The table lists density of states near the Fermi level and distance to the site's neighbours for 15 point defects in crystals that contain titanium. All values were calculated with r2SCAN in VASP.

```
crystal,crystal structure,defect,DOS within 0.4 eV of the Fermi level (states/eV per atom),mean distance to neighbours (Å)
Ti3N2,R-3c,25% C,0.564,2.1206
HfTi3N2,Pmn2_1,12.5% C,0.471,2.1552
Ti3WC4,R-3m,25% B,0.348,2.2399
ZrTiN2,C2/m,25% Nb,0.379,2.2447
TiNbAlC,P-3m1,25% Zr,0.331,2.2578
Ti4WC5,R-3m,25% Ag,0.425,2.3162
Hf2Ti2CN3,P4/mmm,"O-doped, cell of 32 atoms",0.365,2.3216
Ti2PTe2,–,"14.3% B, sheet",0.413,2.3469
HfTiB4,P6/mmm,"Nb-doped, cell of 24 atoms",0.155,2.4173
TiNbSi4,Amm2,25% Ge,0.396,2.6256
Ti7Nb3Si6,P-62m,14.3% Ta,0.765,2.6358
TiSe2,–,"8.33% Sc, sheet",0.143,2.6675
ZrTi2TaSi8,Pmm2,12.5% Sb,0.441,2.7052
Zr2HfTiSi4,Pm,25% Ta,0.328,2.7066
TiSb2,I4/mcm,"Cd-doped, cell of 24 atoms",0.512,3.0150
```

The density of states near the Fermi level varies without clear relation to the distance to the site's neighbours. The distance to the site's neighbours is largest for Cd-doped TiSb2 (3.0150 Å) and smallest for Ti3N2 with 25% C (2.1206 Å). Of the crystals in the table, 4 contain nitrogen. Mean distance to the site's neighbours of this group: 2.2105 Å. Mean distance to the site's neighbours of the others: 2.5394 Å.